## Comparing densities of states near the Fermi level across crystals of three elements

Here we have calculated the densities of states near the Fermi level for 17 crystals of three elements, using LDA as the method and PySCF as the program, and collected the results in a table. It is important to know that the atomic positions and cell shapes came from an earlier relaxation with PBE+D3(BJ). We should keep in mind that the mean atomic mass is fixed by the formula and is therefore not a calculated result.

```
crystal,DOS within 0.2 eV of the Fermi level (states/eV per atom),mean atomic mass (u)
Sb4As3Br3 (C2/m),0.150,95.2
HfPtSe4 (P-3m1),0.152,114.9
ZrPtSe4 (P-3m1),0.182,100.4
As2TeC2 (P-3m1),0.229,60.3
NbSn2Se6 (C2/m),0.279,89.4
HfTeSe (P-6m2),0.306,128.4
HfTaSe4 (C2/m),0.328,112.6
TaWS4 (Cm),0.389,82.2
ReWS4 (Pm),0.419,83.0
HfTeS (P-6m2),0.521,112.7
PTeBr (P-6m2),0.605,79.5
ReSeS (P6_3mc),0.689,99.1
ReTeSe (P6_3mc),0.776,130.9
ReTeS (P-6m2),0.850,115.3
MoPBr (P-6m2),0.853,68.9
NbTeSe (P6_3mc),0.997,99.8
NbTeSe (P-6m2),1.062,99.8
```

If we compare the mean atomic mass with the density of states near the Fermi level, no clear pattern appears in these data. Averaged over the 3 crystals that contain niobium, the density of states near the Fermi level is 0.779 states/eV per atom. For all the other crystals, the average is 0.461 states/eV per atom.